# Calculated effective hole mass, effective electron mass and band gap of crystals that contain aluminium

Below are 8 crystals that contain aluminium with their effective hole mass, effective electron mass and band gap, each calculated with r2SCAN+D3(BJ) using VASP 6.6.1.

```
crystal              hole mass (mₑ)  electron mass (mₑ)  band gap (eV)
Al2Ge4O11 (P-1)               3.293                 0.4           2.89
MgAl2O4 (spinel)              2.656                 0.4           6.32
AlB3N4 (P-6m2)                1.251                 0.8           3.01
AlGaB2N4 (Cm)                 0.678                 0.7           4.52
Al2SbP (P-4m2)                0.262                 0.3           0.89
Al4GaSb2As3 (I-4m2)           0.232                 0.2           1.04
AlIn7Te8 (Cm)                 0.223                 0.3           0.71
AlIn2As2P (I-4m2)             0.175                 0.1           1.21
```

The effective hole mass and the effective electron mass mostly rise together: a larger effective hole mass usually comes with a larger effective electron mass. Against the trend, the effective electron mass of Al2Ge4O11 is smaller than that of AlB3N4, 0.4 mₑ against 0.8 mₑ, although its effective hole mass is larger, 3.293 mₑ against 1.251 mₑ. The effective electron mass ranges from 0.1 mₑ for AlIn2As2P to 0.8 mₑ for AlB3N4.